## Overview of elastic constant C12, elastic constant C11 and lattice parameter c in crystals of the NiAs type

UPET calculations at the PET-OMAD-S level provide the elastic constant C12, elastic constant C11 and lattice parameter c listed here for 7 crystals of the NiAs type.

\begin{tabular}{lrrr}
\hline
crystal & C12 (GPa) & C11 (GPa) & c (Å) \\
\hline
PtBi & 95.0 & 144.1 & 5.494 \\
InAu & 77.2 & 88.5 & 5.500 \\
CdO & 105.1 & 177.0 & 5.726 \\
CdS & 65.2 & 103.9 & 6.369 \\
CdSe & 58.2 & 89.1 & 6.558 \\
CdTe & 44.5 & 66.3 & 6.943 \\
ScTe & 36.0 & 87.2 & 6.947 \\
\hline
\end{tabular}

- Crystals with a larger lattice parameter c mostly have a lower elastic constant C12.
- One exception is CdO: its lattice parameter c is larger than that of PtBi (5.726 Å against 5.494 Å), yet its elastic constant C12 is higher (105.1 GPa against 95.0 GPa).
- Of all entries, CdO has the highest elastic constant C12, at 105.1 GPa, and ScTe the lowest, at 36.0 GPa.
- Elastic constant C12 falls at each step along CdO 105.1 GPa, CdS 65.2 GPa, CdSe 58.2 GPa, CdTe 44.5 GPa, where one element moves down its group.